# Vanadium-doped crystals, computed maximum atomic spin moment and substitution energy

Below are 13 vanadium-doped crystals. For each, maximum atomic spin moment and substitution energy were calculated with PBEsol, using Quantum ESPRESSO.

| crystal | crystal structure | defect | max. spin moment of an atom (μB) | substitution energy (eV) |
|---|---|---|---|---|
| TiAu2 | I4/mmm | V-doped, cell of 27 atoms | 1.83 | 1.38 |
| TlAgGeF6 | F-43m | V-doped, cell of 36 atoms | 0.78 | -1.68 |
| TaSi3C4 | P3m1 | V-doped, cell of 32 atoms | 0.44 | 1.27 |
| Ti2MnNiO6 | R3 | V-doped, cell of 40 atoms | 3.81 | 1.93 |
| MgCdSn2O6 | R3 | V-doped, cell of 40 atoms | 0.67 | -1.51 |
| ZrHf3O8 | Amm2 | V-doped, cell of 24 atoms | 0.75 | 4.29 |
| BaTiO3 | R3m | V-doped, −3% biaxial strain in the (0001) plane, cell of 35 atoms | 0.48 | 2.24 |
| ScN | rock salt | V-doped, cell of 32 atoms | 0.25 | 1.94 |
| Co3Mo | P6_3/mmc | V-doped, cell of 24 atoms | 0.37 | -0.47 |
| ZrTi5 | P-6m2 | V-doped, cell of 24 atoms | 0.20 | 0.44 |
| Sr2TiMnO6 | P4/mmm | V-doped, cell of 40 atoms | 2.54 | 1.26 |
| Li2WO4 | spinel | V-doped, cell of 28 atoms | 0.17 | 1.65 |
| NaLiCrO4 | Cmcm | V-doped, cell of 28 atoms | 0.20 | 0.38 |

Sorting by substitution energy gives no clear order in the maximum atomic spin moment. All defects are neutral. Energies refer to exchange of atoms with the pure elements.